Crystals of space group P4mm: density, density of states near the Fermi level and mean nearest-neighbour distance

We calculated density, density of states near the Fermi level and mean nearest-neighbour distance for 9 crystals of space group P4mm with r2SCAN+rVV10, using VASP. The table gives the results. Mean atomic masses are taken from the formulas, not from the calculations.

| crystal | density (g/cm³) | DOS within 0.2 eV of the Fermi level (states/eV per atom) | mean nearest-neighbour distance (Å) | mean atomic mass (u) |
|---|---|---|---|---|
| In2BiSb | 7.818 | 0.2 | 3.0206 | 140.09 |
| CuSn3O4 | 6.173 | 0.2 | 2.1143 | 60.46 |
| CdGeSe2 | 5.956 | 0.2 | 2.7281 | 85.75 |
| ZnCuO2 | 5.873 | 0.2 | 1.9499 | 40.23 |
| CdSnTe2 | 6.128 | 0.3 | 2.9351 | 121.58 |
| GaCuO2 | 5.706 | 0.3 | 1.9771 | 41.32 |
| Nb2Cr2CN | 7.668 | 0.4 | 2.0702 | 52.64 |
| SnPbBr2O2 | 7.027 | 0.5 | 2.5131 | 86.29 |
| MnFeCo3Ni3 | 8.686 | 0.6 | 2.4736 | 57.96 |

The largest mean nearest-neighbour distance is found for In2BiSb and the smallest mean nearest-neighbour distance for ZnCuO2, at 3.0206 Å and 1.9499 Å. A higher mean atomic mass generally goes with a larger mean nearest-neighbour distance in this set. One exception is CuSn3O4 compared with MnFeCo3Ni3: its mean atomic mass is higher (60.46 u against 57.96 u), but its mean nearest-neighbour distance is smaller (2.1143 Å against 2.4736 Å). Whether every crystal listed here can be made is not settled by these calculations. Some are known only on paper.